Values of density, mean nearest-neighbour distance and transverse speed of sound for 12 crystals that contain aluminium follow. They were calculated with CHGNet 0.3.0 in the chgnet package.

```json
[
  {"crystal": "SrTiAl2O6 (P4/mmm)", "density (g/cm³)": 4.69, "mean nearest-neighbour distance (Å)": 1.9819, "transverse speed of sound (km/s)": 4.507},
  {"crystal": "ZnAl2O4 (spinel)", "density (g/cm³)": 4.46, "mean nearest-neighbour distance (Å)": 1.9386, "transverse speed of sound (km/s)": 3.925},
  {"crystal": "Y2AlN3 (Immm)", "density (g/cm³)": 5.29, "mean nearest-neighbour distance (Å)": 2.2531, "transverse speed of sound (km/s)": 3.682},
  {"crystal": "Al2CuO4 (spinel)", "density (g/cm³)": 4.45, "mean nearest-neighbour distance (Å)": 1.9340, "transverse speed of sound (km/s)": 3.454},
  {"crystal": "Al3WMo2O12 (C2/m)", "density (g/cm³)": 5.68, "mean nearest-neighbour distance (Å)": 1.9367, "transverse speed of sound (km/s)": 3.383},
  {"crystal": "CdAl2O4 (spinel)", "density (g/cm³)": 5.04, "mean nearest-neighbour distance (Å)": 1.9842, "transverse speed of sound (km/s)": 3.279},
  {"crystal": "K2NaAlF6 (Fm-3m)", "density (g/cm³)": 2.86, "mean nearest-neighbour distance (Å)": 2.1007, "transverse speed of sound (km/s)": 2.865},
  {"crystal": "Mg3Al (Cu3Au type)", "density (g/cm³)": 1.99, "mean nearest-neighbour distance (Å)": 3.0894, "transverse speed of sound (km/s)": 2.245},
  {"crystal": "Al3InP4 (P-43m)", "density (g/cm³)": 3.03, "mean nearest-neighbour distance (Å)": 2.4066, "transverse speed of sound (km/s)": 2.132},
  {"crystal": "ScAl2 (cubic Laves)", "density (g/cm³)": 3.02, "mean nearest-neighbour distance (Å)": 2.8318, "transverse speed of sound (km/s)": 2.010},
  {"crystal": "AlCoAgO3 (Imm2)", "density (g/cm³)": 5.70, "mean nearest-neighbour distance (Å)": 1.9901, "transverse speed of sound (km/s)": 1.913},
  {"crystal": "AlInP2 (P-4m2)", "density (g/cm³)": 3.67, "mean nearest-neighbour distance (Å)": 2.4280, "transverse speed of sound (km/s)": 1.499}
]
```

- SrTiAl2O6 has the highest transverse speed of sound (4.507 km/s), AlInP2 the lowest transverse speed of sound (1.499 km/s).
- A larger mean nearest-neighbour distance tends to go with a lower transverse speed of sound, with some exceptions.
- Compared with Al2CuO4, SrTiAl2O6 has the larger mean nearest-neighbour distance (1.9819 Å against 1.9340 Å), yet its transverse speed of sound of 4.507 km/s is higher than the 3.454 km/s of Al2CuO4.
- Another exception: Y2AlN3 exceeds CdAl2O4 in mean nearest-neighbour distance (2.2531 Å against 1.9842 Å), while its transverse speed of sound of 3.682 km/s is higher than the 3.279 km/s of CdAl2O4.
- With mean nearest-neighbour distance values of 1.9842 Å and 1.9901 Å, CdAl2O4 and AlCoAgO3 are close, yet their transverse speed of sound differs clearly: 3.279 km/s against 1.913 km/s.
- The mean transverse speed of sound is 3.410 km/s among the 6 crystals that contain oxygen and 2.405 km/s among the others.